Table of mean nearest-neighbour distance and formation energy for crystals of space group Amm2

Calculations with LDA in SIESTA gave the mean nearest-neighbour distance and formation energy of 10 crystals of space group Amm2. The table shows the results. Unlike the other columns, the mean atomic mass is not computed. It is fixed by the formula.

| crystal | mean atomic mass (u) | mean nearest-neighbour distance (Å) | formation energy (eV/atom) |
|---|---|---|---|
| Sr2Zr2Te3Se3 | 98 | 2.8425 | -1.34 |
| Zr2TeSe | 97 | 2.7624 | -1.17 |
| CdPb5Se2S4 | 120 | 2.7389 | -0.54 |
| CuAuPt4Sn2 | 160 | 2.7267 | -0.22 |
| Cd2SeS | 84 | 2.6340 | -0.44 |
| Zr2AlIn2CdNi4 | 79 | 2.5374 | -0.30 |
| NaTaS3 | 60 | 2.4025 | -1.12 |
| WMoSe6 | 94 | 2.3898 | 0.02 |
| BaSrZr2O6 | 50 | 2.1934 | -3.79 |
| SrCaRu2O6 | 43 | 2.0517 | -2.29 |

Crystals with a higher mean atomic mass mostly have a larger mean nearest-neighbour distance as well. CuAuPt4Sn2 and Sr2Zr2Te3Se3 go against this trend. CuAuPt4Sn2 has the higher mean atomic mass of the two, 160 u against 98 u. Yet its mean nearest-neighbour distance is smaller: 2.7267 Å against 2.8425 Å. The smallest mean nearest-neighbour distance belongs to SrCaRu2O6 (2.0517 Å). The largest belongs to Sr2Zr2Te3Se3 (2.8425 Å).